## Density and volume per atom of crystals of two elements: calculated values

The following table holds the density and volume per atom of 9 crystals of two elements. The values come from calculations in VASP 6.6.1 with PBE. Unlike the other columns, the mean atomic mass comes directly from the formula.

```
crystal   structure  density (g/cm³)  mean atomic mass (u)  volume per atom (Å³)
Os3Bi        I4/mmm            19.59                194.92                  16.5
KZn3         P4/mmm             3.91                 58.81                  25.0
ZrH           P-3m1             5.91                 46.12                  12.9
MoSi3         Im-3m             4.50                 45.05                  16.6
Ca3Ti        P4/mmm             2.08                 42.03                  33.5
Sc3Be    Cu3Au type             2.98                 35.97                  20.1
TiSi2          Fddd             4.07                 34.68                  14.2
B2Se           Pmna             4.69                 33.53                  11.9
MoH3         P6/mmm             6.95                 24.74                   5.9
```

- The volume per atom is largest for Ca3Ti, at 33.5 Å³, and smallest for MoH3, at 5.9 Å³.
- The density and the volume per atom tend to move in opposite directions: where the density is higher, the volume per atom is mostly smaller.
- The tendency does not hold for Os3Bi compared with B2Se. Although the density of Os3Bi is higher, at 19.59 g/cm³ against 4.69 g/cm³, its volume per atom of 16.5 Å³ is larger than the 11.9 Å³ of B2Se.
- Os3Bi has the larger volume per atom, yet it is denser than B2Se. Its atoms are heavier on average, 194.92 u against 33.53 u. Since density is mean atomic mass divided by volume per atom, this accounts for the difference.

With PBE, calculated volumes are usually a little too large, which makes the densities a little too low.